We calculated the density of states near the Fermi level and distance to the site's neighbours of 17 point defects in crystals that contain sulfur with PBEsol, using Quantum ESPRESSO 7.5, and collected the results in the table below.

| crystal | crystal structure | defect | DOS within 0.4 eV of the Fermi level (states/eV per atom) | mean distance to neighbours (Å) |
|---|---|---|---|---|
| Ti5S8 | C2/m | N-doped, cell of 26 atoms | 0.506 | 2.04 |
| VMnCS | P3m1 | 12.5% N | 0.721 | 2.11 |
| Co2NiS4 | spinel | Cu-doped, cell of 28 atoms | 0.507 | 2.20 |
| Co9S8 | Fm-3m | P-doped, cell of 34 atoms | 0.402 | 2.21 |
| Nb2CS2 | – | 14.3% N, sheet | 0.295 | 2.23 |
| BaNiS2 | P4/nmm | 12.5% Fe | 0.526 | 2.28 |
| TaNbS8 | P422 | 12.5% Se | 0.241 | 2.33 |
| Sc2SnS4 | P4/mmm | 12.5% N | 0.268 | 2.39 |
| NiS | NiAs type | 16.7% Cu | 0.673 | 2.44 |
| Ta2PdS6 | – | 16.7% W, sheet | 0.168 | 2.45 |
| NbMoS4 | – | 25% Al, sheet | 0.441 | 2.52 |
| Cu2SeS | P3m1 | 16.7% Sb | 0.328 | 2.53 |
| V2SbTeS | P2_1/m | 25% Fe | 0.685 | 2.53 |
| LiTiS2 | P-3m1 | 25% As | 0.456 | 2.61 |
| NbSeS | – | 25% Br, sheet | 0.531 | 2.67 |
| LiScTaS4 | P2/m | 6.25% Cl | 0.251 | 2.72 |
| Hf2S | P6_3/mmc | I-doped, cell of 24 atoms | 0.522 | 2.79 |

The values gave no indication of a clear link between the density of states near the Fermi level and the distance to the site's neighbours. The calculations placed VMnCS with 12.5% N at the top of the range in density of states near the Fermi level, with 0.721 states/eV per atom, and Ta2PdS6 with 16.7% W at the bottom, with 0.168 states/eV per atom. For the 3 crystals that contain tantalum, the mean density of states near the Fermi level came to 0.220 states/eV per atom. For the remaining crystals it came to 0.490 states/eV per atom. The crystals BaNiS2 with 12.5% Fe and I-doped Hf2S had nearly the same density of states near the Fermi level (0.526 states/eV per atom and 0.522 states/eV per atom) but clearly different values of distance to the site's neighbours (2.28 Å and 2.79 Å).